The outward shift of the neighbours and maximum shift of a host atom of 11 oxygen vacancies in crystals that contain oxygen were computed with r2SCAN. VASP was used for all runs, and the table shows the results.

| crystal | crystal structure | defect | mean outward shift of neighbours (Å) | max. shift of a host atom (Å) |
|---|---|---|---|---|
| KTaO3 | cubic perovskite | O vacancy, cell of 39 atoms | 0.06 | 0.1 |
| MgZnO2 | Cm | O vacancy (site 1 of 6), cell of 35 atoms | -0.05 | 0.3 |
| MgZn7O8 | Cm | O vacancy (site 3 of 6), cell of 31 atoms | -0.13 | 0.2 |
| SiO2 | I-42d | O vacancy, cell of 23 atoms | -0.32 | 0.7 |
| CaRu2O6 | P-31m | O vacancy, cell of 26 atoms | -0.06 | 0.2 |
| Re3MoO12 | P4/mmm | O vacancy (site 5 of 5), cell of 31 atoms | 0.10 | 0.1 |
| CaCO3 | R-3c | O vacancy, cell of 39 atoms | -0.30 | 0.3 |
| ZrNbO4 | P-4m2 | O vacancy (4-fold site), cell of 23 atoms | -0.45 | 0.5 |
| TaNb3O8 | Cmmm | O vacancy (site 1 of 3), cell of 23 atoms | -0.26 | 0.4 |
| Li2TiO3 | C2/c | O vacancy (site 1 of 2), cell of 35 atoms | 0.13 | 0.2 |
| Cr2CoO4 | spinel | O vacancy, cell of 27 atoms | -0.06 | 0.2 |

The outward shift of the neighbours and the maximum shift of a host atom tend to move in opposite directions. A larger outward shift of the neighbours usually comes with a smaller maximum shift of a host atom. The O vacancy in MgZnO2 and the O vacancy in MgZn7O8 break the tendency. With -0.05 Å, the O vacancy in MgZnO2 has a larger outward shift of the neighbours than the O vacancy in MgZn7O8, which has -0.13 Å. Yet the maximum shift of a host atom of the O vacancy in MgZnO2, 0.3 Å, is larger than that of the O vacancy in MgZn7O8, 0.2 Å. The O vacancy in Li2TiO3 has the largest outward shift of the neighbours in the table, 0.13 Å. The O vacancy in ZrNbO4 has the smallest, -0.45 Å.